The table lists the density, mean nearest-neighbour distance and effective hole mass of 10 crystals of three elements, calculated with revTPSS in VASP. The mean atomic mass needs no calculation beyond the formula.

```
crystal   structure  density (g/cm³)  mean nearest-neighbour distance (Å)  hole mass (mₑ)  mean atomic mass (u)
GaAlP2          R3m            3.221                                 2.37            0.28                    40
Sc2CdS4      spinel            3.493                                 2.55            0.45                    47
CaZn2P2       P-3m1            4.129                                 2.52            0.23                    47
GaAlN2         P3m1            4.697                                 1.92            0.59                    31
SnSiO4         Pmmm            5.653                                 1.89            1.65                    35
ZnCdTe2         R3m            5.663                                 2.70            0.19                   108
VAg3O4         C2/c            6.423                                 1.93            1.13                    55
HfSiO4     I4_1/amd            6.913                                 1.71            2.31                    45
TaTl3Se4      I-43m            7.490                                 2.71            0.75                   139
HfSnO4       I4_1/a            8.856                                 2.02            1.93                    60
```

In most cases, the crystals with the larger effective hole mass have the smaller mean nearest-neighbour distance. Against this tendency, TaTl3Se4 has a larger effective hole mass than GaAlP2 (0.75 mₑ against 0.28 mₑ) and yet a larger mean nearest-neighbour distance (2.71 Å against 2.37 Å). Of all entries, HfSiO4 has the largest effective hole mass (2.31 mₑ) and ZnCdTe2 the smallest (0.19 mₑ).